Calculated surface energy and mean nearest-neighbour distance of films with (010) faces

This table holds calculated surface energy and mean nearest-neighbour distance for 12 films with (010) faces. The method is PET-OMAD-S, the program UPET.

```
crystal          crystal structure    film  surface energy (J/m²)  mean nearest-neighbour distance (Å)
ZrTiO4(010)               P2_12_12  12.8 Å                   1.21                                1.908
ZrTiC2(010)                   Pmmn   9.6 Å                   2.90                                2.012
Ta2WCN2(010)                  Amm2  18.4 Å                   3.26                                2.032
PtIrSi2(010)                Pmc2_1  12.2 Å                   2.35                                2.365
CaZn3Se4(010)                 Amm2   5.1 Å                   1.11                                2.413
PtGe2(010)                    Pnnm   6.2 Å                   1.22                                2.466
Pb2SeS(010)                   C2/m   4.2 Å                   0.26                                2.746
Pb5Te2Se2S(010)                R3m   4.4 Å                   0.25                                2.830
AgAu2(010)                    Immm   6.1 Å                   1.20                                2.841
Pb4Te2SeS(010)                C2/m  11.0 Å                   0.47                                2.938
CsI3(010)                     Pnma  17.0 Å                   0.05                                3.125
Cs2Te(010)                    Pnma   8.6 Å                   0.19                                3.587
```

Cs2Te(010) has the largest mean nearest-neighbour distance, 3.587 Å, and ZrTiO4(010) the smallest, 1.908 Å. Crystals with a larger mean nearest-neighbour distance mostly have a lower surface energy. Exceptions exist. For Ta2WCN2(010), the mean nearest-neighbour distance is 2.032 Å and the surface energy 3.26 J/m², for ZrTiO4(010) they are 1.908 Å and 1.21 J/m², so the mean nearest-neighbour distance of Ta2WCN2(010) is larger while its surface energy is higher.